# Calculated mean nearest-neighbour distance and maximum zone-centre phonon frequency without LO shift of crystals that contain manganese

This section reports the mean nearest-neighbour distance and maximum zone-centre phonon frequency without LO shift of 9 crystals that contain manganese. The values were computed at the PET-OMat-S level using UPET 0.3.1.

| crystal | mean nearest-neighbour distance (Å) | max. phonon at Γ, no LO shift (cm⁻¹) |
|---|---|---|
| MnPtO4 (Cmmm) | 1.9726 | 644 |
| Mn4P (Pm-3m) | 2.3804 | 533 |
| MnRu3 (P4/mmm) | 2.6202 | 238 |
| Mn3Ru3Sn2 (P4mm) | 2.6709 | 234 |
| MnCdAsCl (R3m) | 2.5535 | 240 |
| MnFe2Co2Ni7 (Pmmm) | 2.4688 | 280 |
| MnFe2 (Fmmm) | 2.4380 | 278 |
| MnCuTe2 (P-3m1) | 2.8029 | 156 |
| MnCoNi6 (Pmm2) | 2.4700 | 288 |

A larger mean nearest-neighbour distance usually goes together with a lower maximum zone-centre phonon frequency without LO shift in this table. MnCoNi6 and MnFe2 run against this tendency. MnCoNi6 has the larger mean nearest-neighbour distance (2.4700 Å against 2.4380 Å), yet its maximum zone-centre phonon frequency without LO shift is higher (288 cm⁻¹ against 278 cm⁻¹). The maximum zone-centre phonon frequency without LO shift ranges from 156 cm⁻¹ for MnCuTe2 to 644 cm⁻¹ for MnPtO4.